Effective electron mass and effective hole mass across single layers

Using CP2K 2026.2 with LDA, the effective electron mass and effective hole mass were calculated for 17 single layers, and the results are collected below. The crystal structures had been relaxed beforehand with PBE+D3(BJ).

| crystal | electron mass (mₑ) | hole mass (mₑ) |
|---|---|---|
| V2O5 | 2.31 | 3.72 |
| YCl3 | 1.99 | 2.82 |
| CuTe2Cl | 1.49 | 0.74 |
| CrSiTe3 | 0.61 | 0.28 |
| ZrBrN | 0.59 | 1.55 |
| ZrSn2S6 | 0.57 | 0.31 |
| Zr2Se3S3 | 0.38 | 0.23 |
| InS | 0.36 | 0.54 |
| ZnCd3Se4 | 0.32 | 0.64 |
| InBi2SbTe6 | 0.31 | 0.29 |
| PbI2 | 0.25 | 1.04 |
| ZnGa2S4 | 0.18 | 0.56 |
| In6TeSe4S | 0.17 | 0.29 |
| GaIn5Se5S | 0.17 | 3.22 |
| GaSe | 0.15 | 2.96 |
| Sb2Te3 | 0.12 | 0.47 |
| BiSbTe3 | 0.09 | 0.34 |

In terms of effective electron mass, V2O5 (2.31 mₑ) and BiSbTe3 (0.09 mₑ) mark the two ends of the range. Within this set, the effective electron mass shows no consistent dependence on the effective hole mass.